## Computed electron affinity, ionisation energy and band gap of films that contain phosphorus

For 6 films that contain phosphorus, the electron affinity, ionisation energy and band gap given here come from r2SCAN calculations run in VASP 6.6.1.

```
crystal           crystal structure    film  electron affinity (eV)  ionisation energy (eV)  band gap (eV)
Al2PN(100)                    P-4m2  16.0 Å                     4.0                   5.001           1.02
SrCaCu2P2(11-20)              P-3m1   6.0 Å                     3.2                   3.933           0.71
AlPO4(110)                   C222_1  10.2 Å                     2.5                   8.459           5.98
BeCdSn2P4(100)                  I-4  11.3 Å                     4.0                   5.064           1.11
CsCd4P3(11-20)                 R-3m   6.5 Å                     3.7                   4.206           0.53
In5P3N2(11-20)                  R3m   3.9 Å                     3.8                   5.599           1.84
```

AlPO4(110) has the largest band gap in the table (5.98 eV), and CsCd4P3(11-20) has the smallest band gap (0.53 eV). Where the band gap is larger, the ionisation energy is mostly higher too. Compare SrCaCu2P2(11-20) with CsCd4P3(11-20): the band gap is 0.71 eV against 0.53 eV, while the ionisation energy is 3.933 eV against 4.206 eV, so the ionisation energy of SrCaCu2P2(11-20) is lower despite its larger band gap.